For 10 films with (110) faces, we collect here the work function, density of states near the Fermi level and surface energy as calculated with LDA using VASP.

```
crystal        crystal structure    film  work function (eV)  DOS within 0.2 eV of the Fermi level (states/eV per atom)  surface energy (J/m²)
HfC(110)               rock salt   4.8 Å               3.951                                                       0.49                   4.19
TaC(110)             zinc blende  10.1 Å               4.310                                                       0.44                   2.62
Nb(110)                      bcc   6.9 Å               4.855                                                       1.27                   2.43
TiNiCu(110)                 I4mm  10.8 Å               4.818                                                       0.61                   2.10
TiCu(110)                 P4/mmm   5.6 Å               4.197                                                       1.41                   2.07
HgPd(110)                 P4/mmm  12.7 Å               4.855                                                       0.28                   1.17
LaSe(110)              rock salt  10.6 Å               2.713                                                       0.74                   1.12
AlAu2(110)                I4/mmm   9.4 Å               4.992                                                       0.25                   0.98
MnS(110)               rock salt   5.1 Å               4.673                                                       0.93                   0.89
SrMgScCd(110)               P4mm  10.4 Å               3.385                                                       0.94                   0.80
```

No obvious connection between the surface energy and the density of states near the Fermi level emerges from these values. Of all entries, HfC(110) shows the highest surface energy, 4.19 J/m², and SrMgScCd(110) the lowest, 0.80 J/m². TiNiCu(110) and TiCu(110) have nearly the same surface energy (2.10 J/m² and 2.07 J/m²), yet their density of states near the Fermi level values differ clearly, at 0.61 states/eV per atom and 1.41 states/eV per atom.